# Data set: crystals of space group R3 and their volume per atom and maximum atomic spin moment

We consider 11 crystals of space group R3. For each of them, volume per atom and maximum atomic spin moment were calculated with PBE+U, using VASP.

| crystal | volume per atom (Å³) | max. spin moment of an atom (μB) |
|---|---|---|
| CrFeBi2O6 | 12.68 | 4.3 |
| Fe2NiMoO6 | 11.07 | 3.8 |
| Sr11Eu3Sn3P12 | 28.02 | 6.7 |
| Ti2CoNiO6 | 10.46 | 2.7 |
| Li2Ti3NiO8 | 10.81 | 1.8 |
| Ni3WO6 | 10.70 | 1.8 |
| NbMn2FeO6 | 11.59 | 4.6 |
| Cr2InSbO6 | 11.87 | 3.0 |
| Ni3TeO6 | 10.74 | 1.8 |
| ScCo2SbO6 | 11.41 | 2.7 |
| GaNi2SbO6 | 10.67 | 1.8 |

We now average the maximum atomic spin moment over two groups. For the 6 crystals that contain nickel, the mean is 2.3 μB. For all others it is 4.3 μB. A tendency appears when we sort by the maximum atomic spin moment. As the maximum atomic spin moment becomes larger, the volume per atom mostly becomes larger. An example against the trend is Ti2CoNiO6 compared with Li2Ti3NiO8. With 2.7 μB against 1.8 μB, Ti2CoNiO6 has the larger maximum atomic spin moment. Its volume per atom, however, is smaller: 10.46 Å³ against 10.81 Å³.

The calculations describe the crystals, but not whether they can be made. Some of these crystals have never existed outside of calculations.